For this report, 11 films that contain carbon were studied. Their density of states near the Fermi level and work function, as calculated with vdW-DF-cx in SIESTA, are shown in the table. A separate method, PBE, was used to relax the crystal structures before these calculations were made.

| crystal | crystal structure | film | DOS within 0.2 eV of the Fermi level (states/eV per atom) | work function (eV) |
|---|---|---|---|---|
| Al4SiC2(11-20) | R-3m | 5.3 Å | 0.1 | 4.1 |
| Hf5CN4(110) | I4/m | 20.4 Å | 0.3 | 2.3 |
| ZrTa2C3(001) | Immm | 19.3 Å | 0.3 | 4.1 |
| Zr2HfCN2(001) | Immm | 4.9 Å | 0.3 | 2.3 |
| TaC(110) | rock salt | 11.1 Å | 0.4 | 4.0 |
| LaNiC2(010) | Amm2 | 9.1 Å | 0.5 | 3.1 |
| TaNbC2(10-10) | R-3m | 4.6 Å | 0.5 | 4.3 |
| Hf2InC(10-10) | P6_3/mmc | 14.4 Å | 0.5 | 3.2 |
| TaNbTeC(100) | Imm2 | 8.0 Å | 0.5 | 4.2 |
| ZrTiCS(11-20) | R3m | 5.0 Å | 0.5 | 3.4 |
| WMoC(010) | P2_12_12 | 5.2 Å | 0.6 | 3.5 |

No clear tendency links the work function to the density of states near the Fermi level in these results. The 3 crystals that contain hafnium have a mean work function of 2.6 eV, while the others have a mean work function of 3.8 eV.